Calculated formation energy, band gap, density and volume per atom of crystals of space group Imma

In the table, 8 crystals of space group Imma are given with their formation energy, band gap, density and volume per atom, which were obtained from PW91 calculations in SIESTA 5.4.2.

```json
[
  {"crystal": "ZrTaC2", "formation energy (eV/atom)": -0.8861, "band gap (eV)": 0.00, "density (g/cm³)": 10.17, "volume per atom (Å³)": 12.1},
  {"crystal": "La2HfTiO7", "formation energy (eV/atom)": -3.5247, "band gap (eV)": 3.07, "density (g/cm³)": 6.74, "volume per atom (Å³)": 13.8},
  {"crystal": "Y2NbBiO7", "formation energy (eV/atom)": -2.8595, "band gap (eV)": 2.05, "density (g/cm³)": 6.29, "volume per atom (Å³)": 14.2},
  {"crystal": "Y2BiSbO7", "formation energy (eV/atom)": -2.3752, "band gap (eV)": 2.25, "density (g/cm³)": 6.53, "volume per atom (Å³)": 14.4},
  {"crystal": "LaVN2F2", "formation energy (eV/atom)": -2.3054, "band gap (eV)": 1.33, "density (g/cm³)": 4.23, "volume per atom (Å³)": 16.7},
  {"crystal": "CdCuAg", "formation energy (eV/atom)": 0.0350, "band gap (eV)": 0.00, "density (g/cm³)": 9.13, "volume per atom (Å³)": 17.2},
  {"crystal": "CuAgHg", "formation energy (eV/atom)": -0.0279, "band gap (eV)": 0.00, "density (g/cm³)": 11.89, "volume per atom (Å³)": 17.3},
  {"crystal": "Li2ZrTi", "formation energy (eV/atom)": 0.1044, "band gap (eV)": 0.00, "density (g/cm³)": 3.17, "volume per atom (Å³)": 20.0}
]
```

Among the listed crystals, 3 contain oxygen. Their mean band gap is 2.46 eV, against 0.27 eV for the others. A tendency can be seen for the band gap to be smaller in crystals whose formation energy is higher. An exception is found for Y2BiSbO7 and Y2NbBiO7: the formation energy of Y2BiSbO7 is higher (−2.3752 eV/atom against −2.8595 eV/atom), yet its band gap is larger (2.25 eV against 2.05 eV).